The entries of the following table give the minimum direct gaps of 10 crystals that contain gallium, as computed with LDA in GPAW. The crystal structures were not relaxed with the method used for the properties but, in a preceding step, with PBEsol. The mean atomic mass given in the table is not a calculated result but follows directly from the chemical formula.

```
crystal             minimum direct gap (eV)  mean atomic mass (u)
ScAlGa2N4 (P-42m)                       3.0                    33
GaBSO2 (Ima2)                           2.1                    29
YScGaN3 (Imm2)                          1.5                    41
Ga4InBN6 (Cm)                           1.5                    41
Zn2GaAgO4 (P2/m)                        0.9                    47
AlGa2As2P (P3m1)                        0.9                    58
Ga2AsP (R3m)                            0.9                    61
GaInN2 (R-3m)                           0.5                    53
Na2Ga2Te3Se (Fmm2)                      0.5                    81
Al2GaIn2Sb5 (C2)                        0.3                    96
```

The mean atomic mass and the minimum direct gap broadly move in opposite directions. Where the mean atomic mass is higher, the minimum direct gap is usually smaller. A counterexample is provided by Ga2AsP, whose mean atomic mass of 61 u is higher than the 53 u of GaInN2, while its minimum direct gap of 0.9 eV is larger than that of GaInN2, which is 0.5 eV. At 3.0 eV, the minimum direct gap of ScAlGa2N4 is largest among these crystals, and at 0.3 eV, that of Al2GaIn2Sb5 is smallest.